Transverse speed of sound, Grüneisen parameter and Poisson's ratio of crystals of space group P4/mmm

Listed here are 14 crystals of space group P4/mmm with their transverse speed of sound, Grüneisen parameter and Poisson's ratio. The values come from calculations with PBEsol, run in Quantum ESPRESSO.

```
crystal,transverse speed of sound (km/s),Grüneisen parameter at 300 K,Poisson's ratio
TiAlN2,6.4,1.839,0.214
TiGaN2,4.7,2.026,0.256
SrCaO2,3.9,1.916,0.231
Al2NiRu,3.9,1.768,0.262
Al2NiOs,3.5,1.829,0.261
K2HF,2.7,1.478,0.239
La2PTe,2.5,1.742,0.274
CaPbF4,2.3,2.097,0.329
AgPd,2.1,2.315,0.354
HfTiH4,2.1,1.211,0.392
BaSrTe2,2.0,1.483,0.259
Cs2HF,1.5,1.672,0.266
CsRbBr2,1.3,1.698,0.297
Ag2BrCl,1.2,2.573,0.418
```

In this set the Grüneisen parameter is largest for Ag2BrCl (2.573) and smallest for HfTiH4 (1.211). In this set, the Poisson's ratio does not follow the Grüneisen parameter in any recognizable way. Among the 3 crystals that contain hydrogen, the Grüneisen parameter averages 1.454. The remaining crystals average 1.935.